## Films that contain selenium: calculated electron affinity, band gap and ionisation energy

For 6 films that contain selenium, the electron affinity, band gap and ionisation energy were determined by calculation. The method was HSE03 and the code was VASP. The calculations employ structures relaxed in advance with r2SCAN.

| crystal | crystal structure | film | electron affinity (eV) | band gap (eV) | ionisation energy (eV) |
|---|---|---|---|---|---|
| Hg2TeSe(11-20) | R3m | 9.1 Å | 4.334 | 1.13 | 5.5 |
| Ge4SnTe4Se(11-20) | R3m | 4.2 Å | 3.897 | 1.16 | 5.1 |
| Sn4PbSe5(110) | I4/mmm | 9.0 Å | 3.651 | 0.59 | 4.2 |
| CdHgSeS(11-20) | R3m | 6.4 Å | 4.247 | 1.78 | 6.0 |
| Cd5Te4Se(100) | I-4m2 | 9.1 Å | 3.816 | 1.91 | 5.7 |
| ZnHgTeSe(11-20) | P3m1 | 8.6 Å | 4.158 | 1.70 | 5.9 |

The highest ionisation energy in the table belongs to CdHgSeS(11-20) (6.0 eV), and the lowest to Sn4PbSe5(110) (4.2 eV). On the whole, the data show a positive tendency, with a larger band gap mostly found alongside a higher ionisation energy. Comparing Hg2TeSe(11-20) with Ge4SnTe4Se(11-20) illustrates a departure from the trend. With an ionisation energy of 5.5 eV against 5.1 eV, Hg2TeSe(11-20) might be expected to follow the pattern, yet its band gap of 1.13 eV is smaller than the 1.16 eV found for Ge4SnTe4Se(11-20). Among the 3 crystals that contain mercury, the mean ionisation energy is 5.8 eV. The remaining crystals have a mean of 5.0 eV.